Calculated minimum direct gap and lattice parameter a of crystals of space group F-43m that contain oxygen

The table lists minimum direct gap and lattice parameter a for 8 crystals of space group F-43m that contain oxygen, calculated with TPSS in VASP.

| crystal | minimum direct gap (eV) | a (Å) |
|---|---|---|
| BaSrHfTiO6 | 2.553 | 8.1158 |
| CaZrTiPbO6 | 2.604 | 8.0505 |
| SrCaZrTiO6 | 2.527 | 8.0448 |
| ZnGa4CdO8 | 2.033 | 8.5567 |
| LaTiAlSnO6 | 2.114 | 7.7132 |
| ZnAl4CdO8 | 3.244 | 8.2974 |
| BaSrHfSnO6 | 4.028 | 8.2750 |
| BaCaZrTiO6 | 2.490 | 8.1111 |

The largest lattice parameter a in the table belongs to ZnGa4CdO8 (8.5567 Å), the smallest to LaTiAlSnO6 (7.7132 Å). Sorting the entries by lattice parameter a does not produce any clear trend in minimum direct gap. Separating the 5 crystals that contain titanium from the others gives mean lattice parameters a of 8.0071 Å and 8.3764 Å, respectively.